Elastic constant C11, mean nearest-neighbour distance, Young's modulus and elastic constant C33 of crystals of space group P6_3mc that contain nitrogen

Listed below are the elastic constant C11, mean nearest-neighbour distance, Young's modulus and elastic constant C33 of 8 crystals of space group P6_3mc that contain nitrogen. All values were calculated with PET-OMat-S using UPET.

```
crystal   C11 (GPa)  mean nearest-neighbour distance (Å)  Young's modulus (GPa)  C33 (GPa)
Ga4SbN3      102.34                               2.0916                  68.30     215.45
LiFeN        199.37                               1.9275                  88.10      66.98
Sc5C3N       168.59                               2.1490                 112.89     167.54
In5C3N       171.63                               2.2185                 125.24     144.33
ScGa2N3      263.71                               1.9933                 181.59     273.39
AlGaInN3     269.99                               1.9614                 217.71     323.00
Ga5C3N       284.89                               1.9920                 222.27     225.87
TaNbCN       503.38                               2.1996                 410.01     514.48
```

Crystals with a higher Young's modulus tend to have a higher elastic constant C11 as well. An exception is Sc5C3N: its Young's modulus is higher than that of LiFeN (112.89 GPa against 88.10 GPa), yet its elastic constant C11 is lower (168.59 GPa against 199.37 GPa). TaNbCN has the highest Young's modulus of the table, 410.01 GPa, and Ga4SbN3 the lowest, 68.30 GPa.